Computed lattice parameter a, density and maximum zone-centre phonon frequency without LO shift for crystals of space group I-42m

This table gives the lattice parameter a, density and maximum zone-centre phonon frequency without LO shift of 6 crystals of space group I-42m. All values were calculated with N12 using VASP.

| crystal | a (Å) | density (g/cm³) | max. phonon at Γ, no LO shift (cm⁻¹) |
|---|---|---|---|
| MgAu2GeSe4 | 5.8609 | 6.622 | 267.9 |
| MgCu2GeSe4 | 5.6935 | 5.011 | 284.7 |
| AlCd2AuSe4 | 5.9883 | 6.075 | 338.9 |
| AlCd2AgSe4 | 6.0342 | 5.332 | 343.4 |
| Cu2ZnSnS4 | 5.3713 | 4.682 | 350.6 |
| LiAlCd2Se4 | 5.9935 | 4.665 | 353.6 |

I obtain the highest density for MgAu2GeSe4, with 6.622 g/cm³, and the lowest for LiAlCd2Se4, with 4.665 g/cm³. The density and the maximum zone-centre phonon frequency without LO shift mostly move in opposite directions in this table: a higher density usually goes with a lower maximum zone-centre phonon frequency without LO shift. This does not hold for AlCd2AuSe4 and MgCu2GeSe4. Although the density of AlCd2AuSe4 is higher (6.075 g/cm³ compared with 5.011 g/cm³), its maximum zone-centre phonon frequency without LO shift of 338.9 cm⁻¹ is higher than the 284.7 cm⁻¹ of MgCu2GeSe4.